The table lists the Young's modulus, bulk modulus and maximum zone-centre phonon frequency without LO shift of 14 crystals of four elements. All values were calculated with PET-OMAD-S in UPET.

| crystal | Young's modulus (GPa) | bulk modulus (GPa) | max. phonon at Γ, no LO shift (cm⁻¹) |
|---|---|---|---|
| Al4GaIn2Sb7 (Imm2) | 63.5 | 47.3 | 317.1 |
| TiNbMo2Si8 (Pm) | 219.4 | 161.6 | 409.2 |
| MgZn2CdS4 (R3m) | 62.0 | 65.2 | 382.1 |
| Al7SbAs5P (R3m) | 88.1 | 66.1 | 432.1 |
| Ti2NbVSi4 (Pmmm) | 135.5 | 150.8 | 409.2 |
| YSc2InN4 (Cm) | 274.6 | 178.4 | 645.3 |
| Y6AlGaN8 (C2/m) | 208.8 | 173.3 | 598.8 |
| HfTaNbC3 (Imm2) | 394.6 | 272.4 | 647.9 |
| ZrTi2W3N6 (P3m1) | 485.1 | 309.8 | 914.4 |
| ZrTiTaAl5 (P4/mmm) | 165.1 | 109.5 | 314.4 |
| Sc4ZnGa2Ru (R-3m) | 109.3 | 95.7 | 253.1 |
| TiPd2PtGe2 (P2/m) | 93.2 | 160.9 | 249.9 |
| ZnInAsTe (R3m) | 60.9 | 49.9 | 223.3 |
| Zn7CdTe2S6 (P3m1) | 69.8 | 63.9 | 334.4 |

Crystals with a higher Young's modulus tend to have a higher bulk modulus as well. ZrTiTaAl5 and TiPd2PtGe2 go against this. ZrTiTaAl5 has the higher Young's modulus (165.1 GPa against 93.2 GPa), yet its bulk modulus is lower (109.5 GPa against 160.9 GPa). The range of Young's modulus runs from 60.9 GPa for ZnInAsTe up to 485.1 GPa for ZrTi2W3N6.